Tabulated Poisson's ratio, shear modulus, bulk modulus and Debye temperature for crystals that contain calcium

Each of the 10 crystals that contain calcium in the table has been treated with PET-OMAD-S in UPET, and the Poisson's ratio, shear modulus, bulk modulus and Debye temperature given there are the results of these calculations.

```
crystal	structure	Poisson's ratio	shear modulus (GPa)	bulk modulus (GPa)	elastic Debye temperature (K)
Ca4Se3O	Pm-3m	0.2196	38.45	55.8	371
Ca4S3O	Pm-3m	0.2206	45.77	66.7	490
CaNi2P2	I4/mmm	0.2480	74.95	123.7	519
CaCd2As2	P-3m1	0.2674	29.61	53.8	260
SrCa2	C2/c	0.2874	7.63	15.4	179
Ca3CdF8	Pm-3m	0.3197	37.93	92.6	433
CaIr2	cubic Laves	0.3286	65.85	170.1	285
Ca3SbAs	Pmm2	0.3329	11.26	29.9	198
CaLa3	Cu3Au type	0.3379	8.18	22.5	126
Ca2AgPd2	Immm	0.3410	24.82	69.8	240
```

The highest shear modulus in the table, 74.95 GPa, belongs to CaNi2P2, whereas SrCa2 has the lowest, 7.63 GPa. Broadly speaking, Debye temperature and shear modulus move together: the crystals whose Debye temperature is higher mostly show a higher shear modulus. The tendency is not without exceptions. Thus Ca3CdF8 has a higher Debye temperature than CaIr2 (433 K against 285 K), yet its shear modulus is lower: 37.93 GPa compared with 65.85 GPa.